### Computed mean nearest-neighbour distance and work function, single layers

The table below gives calculated mean nearest-neighbour distance and work function for 7 single layers, obtained with r2SCAN as implemented in VASP.

| crystal | mean nearest-neighbour distance (Å) | work function (eV) |
|---|---|---|
| HfWTe4 | 2.79 | 4.6 |
| NbW3Te6S2 | 2.57 | 5.0 |
| TaMoS4 | 2.43 | 6.1 |
| ZrHfSn2Se8 | 2.67 | 6.2 |
| ZrSnSe2S2 | 2.62 | 6.2 |
| VF3 | 1.95 | 6.3 |
| AgF2 | 2.09 | 7.2 |

The values of mean nearest-neighbour distance span from 1.95 Å (VF3) up to 2.79 Å (HfWTe4). Crystals with a larger work function generally have a smaller mean nearest-neighbour distance, although the pattern is not without exceptions. One counter-example is ZrHfSn2Se8, whose work function of 6.2 eV is larger than the 5.0 eV of NbW3Te6S2. Even so, its mean nearest-neighbour distance is larger, at 2.67 Å compared with 2.57 Å. For ZrSnSe2S2 and VF3, the work function is much the same, 6.2 eV as against 6.3 eV. The mean nearest-neighbour distance is not: 2.62 Å for ZrSnSe2S2 and 1.95 Å for VF3.